### Films with (11-20) faces: ionisation energy, minimum direct gap and electron affinity

For 6 films with (11-20) faces I calculated the ionisation energy, minimum direct gap and electron affinity with revPBE, using VASP, and collected the results in the table below. Before these calculations, the structures had been relaxed with a different method, PBE.

```
crystal,crystal structure,film,ionisation energy (eV),minimum direct gap (eV),electron affinity (eV)
CdPbTeSe(11-20),R3m,8.7 Å,5.023,1.914,3.30
AlIn2As2P(11-20),P3m1,6.3 Å,5.085,0.805,4.48
Cd2TeSe(11-20),P3m1,9.1 Å,5.513,1.549,3.96
HfAlN2F(11-20),P-6m2,11.6 Å,3.913,0.645,3.27
Si3GeSn2(11-20),P3m1,"6.3 Å, H-capped",4.674,1.441,3.23
GaSb(11-20),wurtzite,8.8 Å,4.696,1.180,3.71
```

If you sort by ionisation energy, Cd2TeSe(11-20) comes out on top with 5.513 eV and HfAlN2F(11-20) at the bottom with 3.913 eV. As a rough rule, crystals with a higher ionisation energy here also tend to have a larger electron affinity, though not in every case. For CdPbTeSe(11-20) and GaSb(11-20), the ionisation energy is 5.023 eV and 4.696 eV, and the electron affinity is 3.30 eV and 3.71 eV. Here the crystal with the higher ionisation energy has the smaller electron affinity, against the tendency. With an ionisation energy of 5.023 eV for CdPbTeSe(11-20) and 5.085 eV for AlIn2As2P(11-20), the two are close in that respect, yet the electron affinity is quite different (3.30 eV versus 4.48 eV).